For 9 crystals of space group R3 we have calculated the Young's modulus, elastic constant C13 and minimum optical phonon frequency with PET-MAD-S 1.6, using UPET 0.3.1, and the results are collected in the following table.

| crystal | Young's modulus (GPa) | C13 (GPa) | min. optical phonon at Γ (cm⁻¹) |
|---|---|---|---|
| W2MoN3 | 188.19 | 264 | 80.2 |
| Al3Pd4Sn | 145.42 | 104 | 100.7 |
| HfCd2GeO6 | 148.32 | 99 | 113.0 |
| MgCdPb2O6 | 141.77 | 80 | 98.8 |
| Pt4Bi7Sb | 93.84 | 69 | 42.8 |
| Li2NbVO6 | 127.21 | 56 | 172.5 |
| InB2P3 | 141.79 | 56 | 102.4 |
| Ag3SBr | 24.67 | 32 | 33.3 |
| AlGa5As6 | 100.04 | 28 | 65.3 |

Of the crystals in the table, W2MoN3 has the highest elastic constant C13, 264 GPa, and AlGa5As6 the lowest, 28 GPa. On the whole, crystals with a higher elastic constant C13 also tend to have a higher Young's modulus, although the trend is not without exceptions. The tendency does not hold for Pt4Bi7Sb and Li2NbVO6. With a higher elastic constant C13 (69 GPa against 56 GPa), Pt4Bi7Sb still has a lower Young's modulus (93.84 GPa against 127.21 GPa).